### Table of band gap, effective hole mass and formation energy for crystals of space group C2/c that contain nitrogen

Here is what I got for 7 crystals of space group C2/c that contain nitrogen. The table lists their band gap, effective hole mass and formation energy, all calculated with PBE in VASP. Keep in mind that these calculations say nothing about whether every crystal here can be made. Some are only hypothetical.

| crystal | band gap (eV) | hole mass (mₑ) | formation energy (eV/atom) |
|---|---|---|---|
| ScGaInN3 | 1.504 | 0.9 | −0.4627 |
| ScInN2 | 1.549 | 0.7 | −0.7569 |
| ScAlInN3 | 2.003 | 0.6 | −0.7989 |
| ScAlGaN3 | 1.980 | 0.5 | −0.9705 |
| YScGaN3 | 0.974 | 0.3 | −1.0985 |
| YScAlN3 | 0.592 | 0.4 | −1.4139 |
| Sc2AlN3 | 0.559 | 0.4 | −1.5774 |

I get the largest effective hole mass for ScGaInN3, 0.9 mₑ, and the smallest effective hole mass for YScGaN3, 0.3 mₑ. In general, the formation energy and the effective hole mass go up together here. Where the formation energy is higher, the effective hole mass tends to be larger too. One case that doesn't fit is YScGaN3 compared with Sc2AlN3. The formation energy of YScGaN3 is −1.0985 eV/atom and that of Sc2AlN3 is −1.5774 eV/atom, but the effective hole mass of YScGaN3 (0.3 mₑ) is smaller than the 0.4 mₑ of Sc2AlN3.